For this exercise we took 8 films that contain tin and calculated their band gap, ionisation energy and electron affinity with r2SCAN, using GPAW 26.7.0. The results are in the table.

| crystal | crystal structure | film | band gap (eV) | ionisation energy (eV) | electron affinity (eV) |
|---|---|---|---|---|---|
| CdSn2As2(11-20) | R-3m | 6.1 Å | 0.225 | 4.32 | 4.10 |
| SiSn(0001) | P-6m2 | 13.9 Å, H-capped | 0.548 | 4.49 | 3.94 |
| Sn3N4(0001) | P6_3/m | 6.9 Å | 0.617 | 6.07 | 5.45 |
| Si5Sn(010) | Imm2 | 17.8 Å, H-capped | 0.719 | 4.36 | 3.64 |
| SnPb2Te2Se(100) | Imm2 | 4.4 Å | 1.055 | 4.55 | 3.50 |
| Sn3Te2Se(11-20) | P-3m1 | 4.4 Å | 1.218 | 4.88 | 3.67 |
| Si3Sn(001) | Cmcm | 8.0 Å, H-capped | 1.398 | 4.82 | 3.42 |
| BaSnS2(010) | P2_1/c | 18.7 Å | 2.183 | 4.02 | 1.84 |

The band gap and the electron affinity tended to move in opposite directions. Crystals whose band gap was larger mostly had an electron affinity that was smaller. Not all crystals followed this. Compared with CdSn2As2(11-20), Sn3N4(0001) had a larger band gap, 0.617 eV against 0.225 eV, and still a larger electron affinity, 5.45 eV against 4.10 eV. The largest band gap in the table belonged to BaSnS2(010), with 2.183 eV, and the smallest to CdSn2As2(11-20), with 0.225 eV.